The table below collects the density of states near the Fermi level and work function for 7 films that contain cobalt, computed with LDA in GPAW 26.7.0. Just so it's clear where the structures come from, they had been relaxed with PBEsol beforehand, not with the method used for these values.

```
crystal        crystal structure                     film  DOS within 0.2 eV of the Fermi level (states/eV per atom)  work function (eV)
Cr3Co5W2(110)                  –    9 Å, W at the surface                                                        1.2                4.91
CoSi2(111)              fluorite                    9.2 Å                                                        0.7                5.30
ZrCo2Si2(100)             I4/mmm                    5.6 Å                                                        1.0                4.72
Al5Co(001)                     –  13 Å, Al at the surface                                                        0.5                4.25
Co2C(110)                   Pnnm                   12.2 Å                                                        1.2                4.05
FeCo3(111)            Cu3Au type                    6.0 Å                                                        1.1                4.27
LiCoAs(001)               P4/nmm                   12.1 Å                                                        0.8                2.96
```

As for density of states near the Fermi level and work function, I can't see a clear link between them in these numbers.